The table lists the mean nearest-neighbour distance, density and formation energy of 13 crystals of space group C2/m, calculated with r2SCAN in the unnamed code.

```
crystal,mean nearest-neighbour distance (Å),density (g/cm³),formation energy (eV/atom)
Ca3V2O8,1.8388,3.5,-3.08
Mg2GeSnO6,1.9778,5.6,-2.17
HfTi5N6,2.0994,7.0,-1.93
Hf3Ti4N7,2.1479,9.3,-1.90
Ti3CN2,2.1164,5.3,-1.68
Zr3TiNb2N6,2.1964,7.3,-1.65
Ti2FeSe2S2,2.3946,5.4,-1.10
Cd2Ag3BiO6,2.1161,7.5,-0.81
Pb3Se2S,3.0335,7.9,-0.68
Hf2Ru5N7,2.1142,11.1,-0.19
TiAl5,2.7841,3.2,-0.16
Hf2V2WMo,2.7516,12.0,-0.12
VAg4,2.8426,9.4,0.18
```

Of these, Pb3Se2S has the largest mean nearest-neighbour distance (3.0335 Å) and Ca3V2O8 the smallest mean nearest-neighbour distance (1.8388 Å). As a tendency, the formation energy is higher where the mean nearest-neighbour distance is larger. An exception: Zr3TiNb2N6 has a larger mean nearest-neighbour distance than Hf2Ru5N7 (2.1964 Å against 2.1142 Å), and still its formation energy of −1.65 eV/atom is lower than that of Hf2Ru5N7, −0.19 eV/atom. Compare Pb3Se2S with Hf2V2WMo as well. The mean nearest-neighbour distance of Pb3Se2S is larger (3.0335 Å versus 2.7516 Å), while its formation energy is lower (−0.68 eV/atom versus −0.12 eV/atom), which is another exception. Compare Hf3Ti4N7 (mean nearest-neighbour distance 2.1479 Å, formation energy −1.90 eV/atom) with Hf2Ru5N7 (mean nearest-neighbour distance 2.1142 Å, formation energy −0.19 eV/atom): close in mean nearest-neighbour distance, clearly apart in formation energy.